Calculated values of outward shift of the neighbours and maximum shift of a host atom are reported here for 11 oxygen vacancies. All calculations used SevenNet-l3i5 as implemented in SevenNet.

```
crystal    crystal structure                                                     defect  mean outward shift of neighbours (Å)  max. shift of a host atom (Å)
KPd2O3                  R-3m                                O vacancy, cell of 23 atoms                                -0.105                           0.24
Al2O3                   R-3c                                O vacancy, cell of 39 atoms                                -0.098                           0.27
TaNbO5                  Immm                  O vacancy (site 1 of 5), cell of 41 atoms                                 0.085                           0.22
ZrO2                P4_2/nmc                                O vacancy, cell of 23 atoms                                -0.049                           0.09
MgZn2CdO4               P3m1                 O vacancy (next to 4 Zn), cell of 31 atoms                                -0.102                           0.32
Zr4Pd2O                Fd-3m                                O vacancy, cell of 27 atoms                                 0.044                           0.05
TiSiN2O                   Cc                                O vacancy, cell of 39 atoms                                -0.191                           0.24
Si3GeO8                 P2/m                  O vacancy (site 3 of 4), cell of 47 atoms                                 0.176                           0.23
Hf2TiNbO8               C2/m  O vacancy (next to 1 Hf, 1 Nb and 1 Ti), cell of 35 atoms                                -0.205                           0.32
SiGeO4                  Cmmm        O vacancy (next to 1 Ge and 2 Si), cell of 23 atoms                                -0.165                           0.72
SnO2                P4_2/mnm                                O vacancy, cell of 23 atoms                                -0.032                           0.08
```

Outward shift of the neighbours and maximum shift of a host atom tend to move in opposite directions here. Crystals with a larger outward shift of the neighbours mostly show a smaller maximum shift of a host atom. The tendency does not hold for the O vacancy in MgZn2CdO4 compared with the O vacancy in TiSiN2O. With outward shift of the neighbours values of -0.102 Å and -0.191 Å, their maximum shifts of a host atom are 0.32 Å and 0.24 Å, so the maximum shift of a host atom of the O vacancy in MgZn2CdO4 is larger. The comparison of the O vacancy in Si3GeO8 with the O vacancy in SnO2 runs against the tendency too: outward shift of the neighbours is 0.176 Å for the O vacancy in Si3GeO8 and -0.032 Å for the O vacancy in SnO2, so the O vacancy in Si3GeO8 has the larger outward shift of the neighbours, but maximum shift of a host atom is 0.23 Å for the O vacancy in Si3GeO8 and 0.08 Å for the O vacancy in SnO2, which makes it larger for the O vacancy in Si3GeO8. The O vacancy in Si3GeO8 has the largest outward shift of the neighbours, at 0.176 Å. The O vacancy in Hf2TiNbO8 has the smallest, at -0.205 Å.